## Crystals that contain arsenic, computed Poisson's ratio, longitudinal speed of sound and estimated Vickers hardness

19 crystals that contain arsenic are listed below with their Poisson's ratio, longitudinal speed of sound and estimated Vickers hardness. All values were calculated with PBEsol in the unnamed plane-wave code.

| crystal | Poisson's ratio | longitudinal speed of sound (km/s) | estimated Vickers hardness (GPa) |
|---|---|---|---|
| Ga2BSbAs2 (P3m1) | 0.226 | 5.15 | 7.9 |
| Ga4SbAs2P (P-42m) | 0.246 | 4.84 | 6.1 |
| Ga6SbAs5 (P3m1) | 0.252 | 4.66 | 5.8 |
| AlGa2AsP2 (P3m1) | 0.254 | 6.00 | 7.2 |
| Ga6As5N (P31m) | 0.258 | 5.07 | 7.0 |
| AlGaAsP (Pm) | 0.258 | 5.94 | 6.8 |
| Ga2InAs3 (P6_3mc) | 0.269 | 4.47 | 5.2 |
| AlGa2In2As5 (I-4m2) | 0.272 | 4.60 | 5.2 |
| GaInAsP (Pm) | 0.274 | 4.80 | 5.5 |
| Al3AsP2 (Imm2) | 0.274 | 7.02 | 6.6 |
| Al4AsP3 (P-43m) | 0.275 | 7.22 | 6.7 |
| AlGa2In3As6 (C222) | 0.277 | 4.48 | 4.9 |
| Al4As3P (Pm) | 0.277 | 6.15 | 6.0 |
| AlGaIn3As5 (Cm) | 0.280 | 4.43 | 4.8 |
| AlInAs2 (R3m) | 0.282 | 4.71 | 4.8 |
| GaIn5As2P4 (P1) | 0.285 | 4.65 | 4.9 |
| Al2In2SbAsP2 (Pmm2) | 0.286 | 4.92 | 4.9 |
| In3As2P (Cmc2_1) | 0.298 | 4.20 | 4.1 |
| Al5AsP3N (R3m) | 0.321 | 7.08 | 5.6 |

Of all entries, Al5AsP3N shows the highest Poisson's ratio (0.321) and Ga2BSbAs2 the lowest Poisson's ratio (0.226). A higher Poisson's ratio mostly goes with a lower estimated Vickers hardness in this table. Compare Al5AsP3N and AlGa2In3As6: Poisson's ratio 0.321 against 0.277, estimated Vickers hardness 5.6 GPa against 4.9 GPa. Despite the higher Poisson's ratio, Al5AsP3N has the higher estimated Vickers hardness. The same holds for Al4As3P against Ga2InAs3: Poisson's ratio 0.277 against 0.269, hence higher for Al4As3P, while the estimated Vickers hardness of Al4As3P (6.0 GPa) is higher than the 5.2 GPa of Ga2InAs3. Although Al3AsP2 and AlGa2In3As6 are close in Poisson's ratio (0.274 and 0.277), the estimated Vickers hardness of Al3AsP2 is 6.6 GPa and that of AlGa2In3As6 is 4.9 GPa. The results do not establish that every crystal can be made. Some of them exist only on paper.